**Calculated elastic constant C12, elastic constant C44, elastic constant C11 and Poisson's ratio of crystals with the zinc-blende structure**

The table lists the elastic constant C12, elastic constant C44, elastic constant C11 and Poisson's ratio of 6 crystals with the zinc-blende structure, all calculated with vdW-DF-cx in SIESTA 5.4.2.

```
crystal  C12 (GPa)  C44 (GPa)  C11 (GPa)  Poisson's ratio
SnC           79.3      104.8     186.47            0.218
InP           51.1       40.6      89.87            0.296
InAs          43.1       33.7      75.87            0.298
GaAs          47.0       50.9     102.68            0.247
SiC          132.8      242.6     385.26            0.166
ZnO          154.7       66.9     198.30            0.384
```

The calculated Poisson's ratio was highest for ZnO (0.384) and lowest for SiC (0.166). In most cases, a higher elastic constant C44 went with a lower Poisson's ratio. The tendency did not hold for ZnO and InP. ZnO had an elastic constant C44 of 66.9 GPa and a Poisson's ratio of 0.384, while InP had 40.6 GPa and 0.296, so the higher elastic constant C44 came with the higher Poisson's ratio.